### A table of density of states near the Fermi level and work function for films with (010) faces

We calculated the density of states near the Fermi level and work function of 6 films with (010) faces with vdW-DF in SIESTA and list the results below.

<table>
<tr><th>crystal</th><th>crystal structure</th><th>film</th><th>DOS within 0.2 eV of the Fermi level (states/eV per atom)</th><th>work function (eV)</th></tr>
<tr><td>RuWMo(010)</td><td>–</td><td>9 Å, Ru at the surface</td><td>1.283</td><td>4.6</td></tr>
<tr><td>ReWMo(010)</td><td>–</td><td>9 Å, Re at the surface</td><td>0.977</td><td>4.6</td></tr>
<tr><td>LaAu(010)</td><td>Cmcm</td><td>5.7 Å</td><td>1.299</td><td>2.0</td></tr>
<tr><td>TaWMo(010)</td><td>–</td><td>9 Å, Ta at the surface</td><td>0.721</td><td>4.4</td></tr>
<tr><td>WMo2(010)</td><td>–</td><td>9 Å, Mo at the surface</td><td>0.929</td><td>4.4</td></tr>
<tr><td>TiCu2Mo(010)</td><td>Pmn2_1</td><td>9.6 Å</td><td>0.911</td><td>3.8</td></tr>
</table>

Across the table, the density of states near the Fermi level varies without evident dependence on the work function. The density of states near the Fermi level ranges from 0.721 states/eV per atom for TaWMo(010) to 1.299 states/eV per atom for LaAu(010).